The table below lists the density of states near the Fermi level and maximum atomic spin moment of 12 crystals of space group Imma, all calculated with PBEsol in the unnamed plane-wave code.

\begin{tabular}{lrr}
\hline
crystal & DOS within 0.2 eV of the Fermi level (states/eV per atom) & max. spin moment of an atom (μB) \\
\hline
TbAl4 & 1.630 & 5.903 \\
MnCoIr & 1.216 & 3.631 \\
VSe2 & 0.390 & 1.035 \\
LuMnCo & 0.965 & 0.986 \\
SrRuO3 & 0.496 & 0.942 \\
CoIrMo & 1.315 & 0.915 \\
VS2 & 0.395 & 0.886 \\
CoIrW & 1.259 & 0.847 \\
HfMnCo & 1.124 & 0.846 \\
SrRuS3 & 0.871 & 0.795 \\
TaCoIr & 1.263 & 0.641 \\
TiMnCo & 1.245 & 0.529 \\
\hline
\end{tabular}

The maximum atomic spin moment ranges from 0.529 μB for TiMnCo up to 5.903 μB for TbAl4. Sorting the crystals by maximum atomic spin moment leaves the density of states near the Fermi level scattered, so within this table the two are not clearly related.